We calculated the volume per atom and density for 13 elemental crystals using PBE in VASP, and the results are gathered in the table.

| crystal | structure | volume per atom (Å³) | density (g/cm³) |
|---|---|---|---|
| Re | P4/mmm | 17.12 | 18.1 |
| Si | Fm-3m | 16.61 | 2.8 |
| Sr | I4/mmm | 54.44 | 2.7 |
| Ba | Pm-3n | 64.93 | 3.5 |
| Si | Pccn | 18.59 | 2.5 |
| O | C2/m | 12.54 | 2.1 |
| B | P2_12_12 | 7.80 | 2.3 |
| Na | R-3c | 37.59 | 1.0 |
| Si | P42_12 | 21.67 | 2.2 |
| Ge | hcp | 19.40 | 6.2 |
| P | I2_13 | 24.67 | 2.1 |
| Se | Cmmm | 31.48 | 4.2 |
| Hg | I-42d | 34.83 | 9.6 |

The largest volume per atom in the table belongs to Ba, at 64.93 Å³. At the other end, B has the smallest volume per atom, at 7.80 Å³. Knowing the volume per atom of a crystal here tells you little about its density, because the two do not track each other in any clear way. To get the density, divide the mean atomic mass (in u) by the volume per atom (in Å³) and multiply by 1.6605. The result is in g/cm³.